# Band gaps for a set of crystals that contain silicon

Values: band gaps of 18 crystals that contain silicon, obtained from PBE+D3(BJ) calculations run in VASP 6.6.1. Structures: relaxed with PBEsol before these calculations. No calculation is needed for the mean atomic mass: the formula gives it.

```
crystal          band gap (eV)  mean atomic mass (u)
SiO2 (Pna2_1)              5.7                 20.03
SiO2 (P6_222)              5.6                 20.03
SiGeO4 (C2)                4.3                 27.45
SiGeO4 (P2_1/c)            3.0                 27.45
SiGeN2O (P2_1)             3.7                 28.95
Si3Ge3N8 (Pm)              3.3                 29.59
Si3Ge3N8 (C2)              2.9                 29.59
Si3GeC2 (Imm2)             0.0                 30.15
SnSiO4 (Cmmm)              2.2                 35.13
SnSiO4 (P2)                2.3                 35.13
Si2GeC (Pmn2_1)            0.0                 35.20
SiGe5N8 (I-4)              2.1                 35.95
SiGe5N8 (Pm)               2.5                 35.95
SiGe4SnN8 (Pm)             1.9                 39.24
Ba2SiO4 (Pnma)             5.0                 52.39
SnGeSiC (P3m1)             0.0                 57.86
SiSn3 (P3m1)               0.0                 96.05
SiPb9 (R3m)                0.0                189.29
```

Broadly, mean atomic mass and band gap run opposite, so a higher mean atomic mass usually means a smaller band gap. Ba2SiO4 goes against this: its mean atomic mass is higher than that of Si3GeC2 (52.39 u against 30.15 u), yet its band gap is larger (5.0 eV against 0.0 eV). Si3Ge3N8 (Pm) and Si3GeC2 almost match in mean atomic mass (29.59 u against 30.15 u). Their band gaps, 3.3 eV and 0.0 eV, do not. The 3 crystals that contain carbon average 0.0 eV in band gap, the others 3.0 eV.

Calculated with PBE+D3(BJ), band gaps usually come out smaller than measured.